Calculations with SevenNet-0 in SevenNet gave the surface energy and mean nearest-neighbour distance of the 11 films that contain lead listed here.

```
crystal            crystal structure    film  surface energy (J/m²)  mean nearest-neighbour distance (Å)
Ti3Pb(0001)                 P6_3/mmc   4.7 Å                    1.1                                2.800
Ca2PbO4(010)                    Pbam   9.7 Å                    1.0                                2.218
YGaPb(10-10)                   P-62m  19.9 Å                    0.7                                2.952
GePbO4(010)                     Cmmm  13.7 Å                    0.6                                1.984
SiPbC2(11-20)                   P3m1   5.1 Å                    0.5                                1.943
BaMg2Pb2(100)                 P4/nmm   4.9 Å                    0.4                                3.107
SnPb4Se3S2(11-20)               R-3m   6.4 Å                    0.4                                2.777
SrPbF4(11-20)                   R-3m   4.1 Å                    0.3                                2.344
SnPb2SeS2(010)                    Cm   6.4 Å                    0.3                                2.694
SnPb3Te3Se(110)               P4/mmm  16.1 Å                    0.1                                3.076
MgSnPbSe3(11-20)                P3m1   4.1 Å                    0.1                                2.707
```

The largest mean nearest-neighbour distance was found for BaMg2Pb2(100), at 3.107 Å. The smallest mean nearest-neighbour distance belonged to SiPbC2(11-20), at 1.943 Å. Comparing surface energy with mean nearest-neighbour distance for these crystals gave no clear tendency in either direction.